### Table of Poisson's ratio and mean nearest-neighbour distance: crystals of space group R3m

Below are Poisson's ratio and mean nearest-neighbour distance of 14 crystals of space group R3m, all computed with PET-MAD-S 1.6 in UPET 0.3.1.

```
crystal,Poisson's ratio,mean nearest-neighbour distance (Å)
Cs2SnBr3Cl3,0.30,2.8077
ZnCd3Te3Se,0.35,2.6909
MgZn3HgTe5,0.30,2.6766
HgCdSe2,0.37,2.6644
CsKPt4Se6,0.27,2.6328
Al3GaSb3As,0.27,2.5690
Al3GaSbAs3,0.25,2.4978
MgZn3HgSe5,0.32,2.4862
ZrHf2AsC,0.28,2.4558
HfZnP2,0.38,2.4264
MgZn3HgS5,0.33,2.3658
VWCS,0.32,2.2140
VWPC,0.31,2.1900
B2PN,0.21,1.6923
```

No clear link between mean nearest-neighbour distance and Poisson's ratio appears here.